The table below lists the mean nearest-neighbour distance and density of 13 crystals of space group P4/mmm that contain sulfur, as calculated with vdW-DF-C09 in SIESTA. The mean atomic mass is not a result of the calculations but follows directly from the chemical formula.

```
crystal,mean nearest-neighbour distance (Å),mean atomic mass (u),density (g/cm³)
Cd2SO,2.515,68.2,6.84
Cd2SeS,2.770,84.0,6.56
PbSnS2,2.938,97.5,6.38
WSO2,2.015,62.0,6.04
GeSnTeS,2.925,87.8,5.54
LiBiS2,2.724,70.0,5.35
ZnSnS2,2.716,62.1,5.11
CaSn3Se2S2,2.945,77.3,5.01
Ba2SO,3.006,80.7,4.92
GeSnS2,2.811,63.9,4.77
Li2BiSbS4,2.689,59.1,4.68
Sr2SO,2.821,55.8,4.12
Mg2SO,2.393,24.2,2.86
```

Of all the entries, Ba2SO shows the largest mean nearest-neighbour distance (3.006 Å) and WSO2 the smallest (2.015 Å). As a rule, those crystals whose mean atomic mass is higher also have a mean nearest-neighbour distance that is larger. Not every crystal fits. Cd2SO has a higher mean atomic mass than Sr2SO (68.2 u against 55.8 u), but a smaller mean nearest-neighbour distance (2.515 Å against 2.821 Å). A similar mean atomic mass does not imply a similar mean nearest-neighbour distance: WSO2 and ZnSnS2 have mean atomic masses of 62.0 u and 62.1 u but mean nearest-neighbour distances of 2.015 Å and 2.716 Å.